We look at the maximum shift of a host atom and defect formation energy of 15 helium interstitials. The numbers are calculated, not measured. The method is PET-OMat-S, and the program is UPET.

```
crystal     crystal structure                             defect  max. shift of a host atom (Å)  defect formation energy (eV)
Ge6TeSe5                   Cm  He interstitial, cell of 37 atoms                          0.344                          0.88
Al2Se3                     Cc  He interstitial, cell of 31 atoms                          0.243                          0.50
Sc2BC2                 I4/mmm  He interstitial, cell of 26 atoms                          0.205                          2.05
Ba2ZrTe2S2             I4/mmm  He interstitial, cell of 36 atoms                          0.139                          0.31
Nb2CS                P6_3/mmc  He interstitial, cell of 33 atoms                          0.129                          2.35
TiNbAlC                 P-6m2  He interstitial, cell of 33 atoms                          0.122                          1.46
Si5C                     P2/m  He interstitial, cell of 25 atoms                          0.106                          1.10
ZrHfCN                    R3m  He interstitial, cell of 29 atoms                          0.106                          2.57
InCuSe2                 P-4m2  He interstitial, cell of 33 atoms                          0.089                          0.60
Cd2SeS                  I-42d  He interstitial, cell of 41 atoms                          0.085                          0.53
Si6Ge5C                    Cm  He interstitial, cell of 37 atoms                          0.078                          1.06
Ga4InN5                   I-4  He interstitial, cell of 31 atoms                          0.053                          1.99
GeO2                    I-42d  He interstitial, cell of 25 atoms                          0.045                          0.26
Na2BrN                  P-6m2  He interstitial, cell of 33 atoms                          0.043                          0.06
AlGaIn6N8                P3m1  He interstitial, cell of 33 atoms                          0.039                          1.03
```

The defect formation energy is highest for the He interstitial in ZrHfCN (2.57 eV). It is lowest for the He interstitial in Na2BrN (0.06 eV). In this table, knowing the maximum shift of a host atom of a crystal tells us little about its defect formation energy. The 6 crystals that contain carbon have a mean defect formation energy of 1.76 eV. The others have a mean of 0.68 eV.

Two conventions apply. The defects are neutral. Their energies refer to exchange of atoms with the pure elements.